These are my r2SCAN results from GPAW 26.7.0 for 12 crystals that contain cadmium, listing the mean nearest-neighbour distance and band gap of each.

| crystal | structure | mean nearest-neighbour distance (Å) | band gap (eV) |
|---|---|---|---|
| NbCd | Pmma | 2.81 | 0.000 |
| CdSiB4 | Pmmm | 2.02 | 0.000 |
| CdSnTeS | P4/mmm | 2.87 | 0.000 |
| AlCd7 | P4/mmm | 3.07 | 0.000 |
| Be2CdGe2 | P4/nmm | 2.47 | 0.000 |
| InCdSbS | R3m | 2.62 | 0.000 |
| CdSiSbN | P3m1 | 2.07 | 0.000 |
| CsCdI2Br | P4/mmm | 3.12 | 0.431 |
| ZnCdRh4O8 | F-43m | 2.04 | 1.135 |
| K4CdSb2 | R-3m | 3.18 | 1.183 |
| ZnCdSe2 | I-42d | 2.50 | 1.362 |
| CdHClO | P6_3mc | 1.73 | 3.096 |

K4CdSb2 has the largest mean nearest-neighbour distance in the table at 3.18 Å, and CdHClO has the smallest mean nearest-neighbour distance at 1.73 Å. In this set, the band gap and the mean nearest-neighbour distance don't seem to be connected in any obvious way.